Below are calculated values of shear modulus, lattice parameter a and longitudinal speed of sound for 11 crystals of space group Pm-3m that contain carbon. The calculations used MACE-MPA-0 in MACE. The mean atomic mass needs no calculation. The formula fixes it.

| crystal | shear modulus (GPa) | mean atomic mass (u) | a (Å) | longitudinal speed of sound (km/s) |
|---|---|---|---|---|
| Mn3InC | 81.25 | 58.33 | 3.99 | 5.7 |
| HfTa3C4 | 229.29 | 96.17 | 4.51 | 6.9 |
| Ni3PbC | 41.50 | 79.06 | 3.95 | 4.4 |
| Hf3NbC4 | 203.96 | 84.55 | 4.61 | 7.0 |
| TiTa3C4 | 223.09 | 79.85 | 4.44 | 7.3 |
| ZnCo3C | 91.66 | 50.84 | 3.73 | 6.3 |
| Mn3AlC | 97.98 | 40.76 | 3.84 | 7.0 |
| Ti3NbC4 | 202.17 | 35.57 | 4.38 | 9.9 |
| Mn3GaC | 91.17 | 49.31 | 3.87 | 6.3 |
| Sc4CN3 | 130.81 | 29.23 | 4.58 | 9.2 |
| Ti3AuC | 73.23 | 70.52 | 4.15 | 5.8 |

The highest shear modulus here is 229.29 GPa, for HfTa3C4. The lowest is 41.50 GPa, for Ni3PbC. Where the longitudinal speed of sound is higher, the shear modulus is mostly higher too. Sc4CN3 and HfTa3C4 do not fit the tendency. The longitudinal speed of sound is 9.2 km/s for Sc4CN3 and 6.9 km/s for HfTa3C4. The shear modulus is 130.81 GPa for Sc4CN3 and 229.29 GPa for HfTa3C4, so the shear modulus of Sc4CN3 is lower.